Computed net spin moments per atom for crystals that contain gallium

For 17 crystals that contain gallium, the net spin moments per atom were calculated with PBE, using Quantum ESPRESSO. The results are given in the following table. Unlike the other columns, the mean atomic mass was derived from the formula of each crystal rather than calculated.

```
crystal              net moment per atom (μB)  mean atomic mass (u)
AlGaFeF9 (P3m1)                           0.4                 26.96
Ga2FeF9 (P-3m1)                           0.4                 30.52
GaFe3O6 (R3)                              0.5                 33.33
GaFeO3 (R32)                              1.0                 34.71
GaInCuO4 (Imma)                           0.1                 44.58
LuGaFeO4 (R3m)                            0.6                 52.08
Sc2GaFe3 (P6_3/mmc)                       0.7                 54.53
Zn2GaCoN (P4/mmm)                         0.1                 54.68
Ga2Fe9Si (I4/mmm)                         1.5                 55.84
Mn3GaFe3Ge (P4mm)                         1.5                 59.34
Ga2Fe9Ge (I4/mmm)                         1.6                 59.56
Ga2Fe3Co3Ni2 (P4mm)                       1.3                 60.12
GaNi3 (Cu3Au type)                        0.2                 61.45
GaFeBi2O6 (R3)                            0.5                 63.95
Zr2GaFe3 (P6_3/mmc)                       0.6                 69.95
Cr6GaBi (P-6m2)                           0.1                 73.83
Ta2GaFe3 (P6_3/mmc)                       0.8                 99.86
```

Ordering the crystals by net spin moment per atom did not bring their mean atomic mass into any evident pattern. For the rest of the table the mean net spin moment per atom was 0.1 μB, whereas for the 13 crystals that contain iron it was 0.9 μB.